This data set lists the volume per atom, density of states near the Fermi level and density of 18 crystals that contain phosphorus, all calculated with PBE in GPAW.

```
crystal    structure  volume per atom (Å³)  DOS within 0.2 eV of the Fermi level (states/eV per atom)  density (g/cm³)
V6AlP           Pm-3                 13.19                                                       1.37            5.721
Y2PTe2S        P-3m1                 24.51                                                       0.95            5.602
MnAuP          P-62m                 16.56                                                       0.81            9.452
TaNb2P3       I4/mmm                 16.30                                                       0.77            7.803
TiTa3P4        Pm-3m                 16.11                                                       0.72            9.208
Cu2PbPN       P4/mmm                 16.39                                                       0.66            7.686
TaMnMoP3          R3                 14.38                                                       0.65            8.175
CuSnP2         I-42d                 21.71                                                       0.53            4.669
In2SbP          R-3m                 24.85                                                       0.49            6.388
MoP        NiAs type                 14.57                                                       0.45            7.231
TaNbMoP3          R3                 15.50                                                       0.42            8.261
BaPd2P2       P4/mmm                 21.20                                                       0.31            6.455
Mo3PC2           R32                 11.86                                                       0.29            8.003
ScBP2           C2/m                 14.76                                                       0.28            3.312
InPt5P        P4/mmm                 16.14                                                       0.19           16.475
AgB3P3            Pm                 16.97                                                       0.18            3.259
Ga2SbP          P3m1                 25.46                                                       0.05            4.763
Sr2AgAuP2      P-6m2                 23.77                                                       0.03            6.310
```

The densities do not follow the densities of states near the Fermi level in any clear way across this set. Of all entries, V6AlP has the highest density of states near the Fermi level, at 1.37 states/eV per atom, while Sr2AgAuP2 has the lowest density of states near the Fermi level, at 0.03 states/eV per atom. Volumes calculated with PBE tend to be slightly larger than measured, which makes the resulting densities slightly too low.